## Calculated electron affinity, ionisation energy and band gap for films that contain niobium

The following table holds calculated values of the electron affinity, ionisation energy and band gap for 6 films that contain niobium. The calculations were done with PBEsol in VASP 6.6.1. All structures used here had first been relaxed with PBE.

| crystal | crystal structure | film | electron affinity (eV) | ionisation energy (eV) | band gap (eV) |
|---|---|---|---|---|---|
| YNbO4(001) | P2/c | 10.6 Å | 3.748 | 7.24 | 3.49 |
| LiNbO3(11-20) | R3c | 7.8 Å | 4.210 | 7.23 | 3.02 |
| ScNbO4(001) | I4_1/a | 8.0 Å | 4.358 | 7.63 | 3.27 |
| NbNO(110) | I4_1md | 9.7 Å | 4.697 | 6.34 | 1.64 |
| NbBO4(110) | I4_1/amd | 8.9 Å | 5.321 | 7.88 | 2.56 |
| Li2NbBiO6(11-20) | R-3 | 5.3 Å | 5.755 | 6.76 | 1.00 |

The largest electron affinity in the table is found for Li2NbBiO6(11-20) (5.755 eV), and the smallest for YNbO4(001) (3.748 eV). A tendency can be seen for the band gap to be smaller where the electron affinity is larger. Against this tendency, ScNbO4(001) has a larger electron affinity than LiNbO3(11-20) (4.358 eV against 4.210 eV) and still a larger band gap (3.27 eV against 3.02 eV).